**Crystals of space group R-3c: band gaps**

For 11 crystals of space group R-3c, we calculated the band gaps with LDA, using GPAW, and collect the results here. Geometries were relaxed with r2SCAN before the runs reported here. The mean atomic mass column is taken from the formulas rather than computed.

| crystal | band gap (eV) | mean atomic mass (u) |
|---|---|---|
| TeS3 | 0.000 | 55.95 |
| Zr3O | 0.000 | 72.42 |
| TeSe3 | 0.000 | 91.13 |
| LuAsO3 | 0.158 | 59.58 |
| LiBiO3 | 0.725 | 52.78 |
| SeO3 | 0.822 | 31.74 |
| Lu2Te3 | 0.978 | 146.55 |
| SO3 | 1.887 | 20.01 |
| LiNbO3 | 2.499 | 29.57 |
| LuBO3 | 4.874 | 46.76 |
| Al2O3 | 6.191 | 20.39 |

Compare SO3 and Al2O3. Their mean atomic masses are close, 20.01 u and 20.39 u, yet their band gaps are 1.887 eV and 6.191 eV. On the whole, entries whose mean atomic mass is higher show a smaller band gap. Lu2Te3 runs against this trend: its mean atomic mass is higher than that of TeS3 (146.55 u against 55.95 u), yet its band gap, at 0.978 eV, is larger than the 0.000 eV of TeS3. Here too the tendency fails, for LuBO3 and SO3. LuBO3 has the higher mean atomic mass (46.76 u against 20.01 u), and still its band gap is larger (4.874 eV against 1.887 eV for SO3). Mean band gap: 0.326 eV for the 3 crystals that contain tellurium, 2.144 eV for the others.